# Table: band gaps of crystals of space group P-3m1

For 8 crystals of space group P-3m1, the table lists band gaps. These are calculated values, obtained with SCAN in GPAW. The crystal structures themselves come from an earlier relaxation with PBE+D3(BJ). The mean atomic mass follows from the formula alone and needs no calculation of this kind.

\begin{tabular}{lrr}
\hline
crystal & band gap (eV) & mean atomic mass (u) \\
\hline
HfTi4Se10 & 0.000 & 77.3 \\
ReSeS & 0.000 & 99.1 \\
TaWSe4 & 0.000 & 113.4 \\
Zr2Se3S & 0.453 & 75.2 \\
Hf2Se3S & 0.551 & 104.3 \\
WSeS & 0.853 & 98.3 \\
ZrSnO4 & 2.655 & 45.7 \\
ZrMo2O8 & 3.501 & 37.4 \\
\hline
\end{tabular}

If you compare two crystals, the one with the larger band gap usually has the lower mean atomic mass. There are exceptions, such as Hf2Se3S compared with HfTi4Se10. The band gap is larger for Hf2Se3S, at 0.551 eV rather than 0.000 eV, and yet the mean atomic mass is higher, at 104.3 u rather than 77.3 u. The mean band gap is 2.203 eV for the 3 crystals that contain zirconium and 0.281 eV for all the others.